Using LDA as implemented in SIESTA, we computed the net spin moments per atom of 13 crystals of three elements. The table below summarizes these values. Before these calculations, the structures had been relaxed with r2SCAN. The mean atomic mass listed here is fixed by the formula and is therefore not an outcome of the calculations.

```json
[
  {"crystal": "Ti4CrN5", "structure": "I4/m", "net moment per atom (μB)": 0.18, "mean atomic mass (u)": 31.35},
  {"crystal": "TiVO4", "structure": "Pnc2", "net moment per atom (μB)": 0.17, "mean atomic mass (u)": 27.13},
  {"crystal": "NbCrO4", "structure": "I-4m2", "net moment per atom (μB)": 0.49, "mean atomic mass (u)": 34.82},
  {"crystal": "TiTaO4", "structure": "I-4m2", "net moment per atom (μB)": 0.12, "mean atomic mass (u)": 48.80},
  {"crystal": "HfVO4", "structure": "P4/mmm", "net moment per atom (μB)": 0.17, "mean atomic mass (u)": 48.90},
  {"crystal": "Zr3VN4", "structure": "Pm-3m", "net moment per atom (μB)": 0.22, "mean atomic mass (u)": 47.58},
  {"crystal": "ZrCoF6", "structure": "Fm-3m", "net moment per atom (μB)": 0.38, "mean atomic mass (u)": 33.02},
  {"crystal": "TiSbO3", "structure": "R3m", "net moment per atom (μB)": 0.20, "mean atomic mass (u)": 43.52},
  {"crystal": "Mn6AlNi", "structure": "Pm-3", "net moment per atom (μB)": 1.95, "mean atomic mass (u)": 51.91},
  {"crystal": "KFeSe2", "structure": "C2/c", "net moment per atom (μB)": 0.00, "mean atomic mass (u)": 63.22},
  {"crystal": "Ga2CoIr", "structure": "P4/mmm", "net moment per atom (μB)": 0.00, "mean atomic mass (u)": 97.65},
  {"crystal": "Ti3VN4", "structure": "Pm-3m", "net moment per atom (μB)": 0.05, "mean atomic mass (u)": 31.32},
  {"crystal": "VSnO4", "structure": "Pnc2", "net moment per atom (μB)": 0.17, "mean atomic mass (u)": 38.94}
]
```

Across these crystals, knowing the net spin moment per atom says little about the mean atomic mass.